Calculation of volume per atom and formation energy for crystals that contain bismuth

Calculated values of the volume per atom and formation energy are reported here for 14 crystals that contain bismuth. All calculations were carried out in VASP at the HSE06 level.

| crystal | structure | volume per atom (Å³) | formation energy (eV/atom) |
|---|---|---|---|
| In2BiSb | P-4m2 | 36.70 | -0.1431 |
| AgBiS2 | R3m | 27.54 | -0.1677 |
| MgSnBiP | I2_12_12_1 | 30.21 | -0.1680 |
| SrBi2S6 | P-31m | 27.94 | -0.2610 |
| InCdBiTe | R3m | 36.99 | -0.3056 |
| CsNa2Bi | Heusler | 34.25 | -0.3990 |
| Bi2O3 | P-3m1 | 15.21 | -1.0399 |
| BaCa2PbBiSbS | I4mm | 34.32 | -1.1119 |
| Ca8Bi3SbO2 | Amm2 | 26.44 | -1.6579 |
| Ca2RuBiO6 | Fm-3m | 14.25 | -1.6583 |
| Ca8Bi3AsO2 | Amm2 | 25.83 | -1.6758 |
| BaBiO3 | R-3 | 16.44 | -1.8392 |
| TaBiO4 | I4_1/amd | 15.72 | -2.1294 |
| AlBiO3 | Cm | 11.94 | -2.1410 |

A tendency is seen for the volume per atom to rise with the formation energy: a higher formation energy mostly goes with a larger volume per atom. Against the trend, a higher formation energy is found for AgBiS2 than for BaCa2PbBiSbS (-0.1677 eV/atom and -1.1119 eV/atom), whereas the volume per atom of AgBiS2 is smaller: 27.54 Å³, compared with 34.32 Å³. Bi2O3 and Ca8Bi3AsO2 also depart from the tendency. Although a higher formation energy is obtained for Bi2O3 (-1.0399 eV/atom, compared with -1.6758 eV/atom for Ca8Bi3AsO2), its volume per atom of 15.21 Å³ is smaller than the 25.83 Å³ found for Ca8Bi3AsO2. The formation energy is nearly the same for Ca8Bi3SbO2 (-1.6579 eV/atom) and Ca2RuBiO6 (-1.6583 eV/atom), but the volume per atom differs clearly: 26.44 Å³ against 14.25 Å³. It is not shown by calculations of this kind whether all of these crystals can be made, and some of them exist only on paper.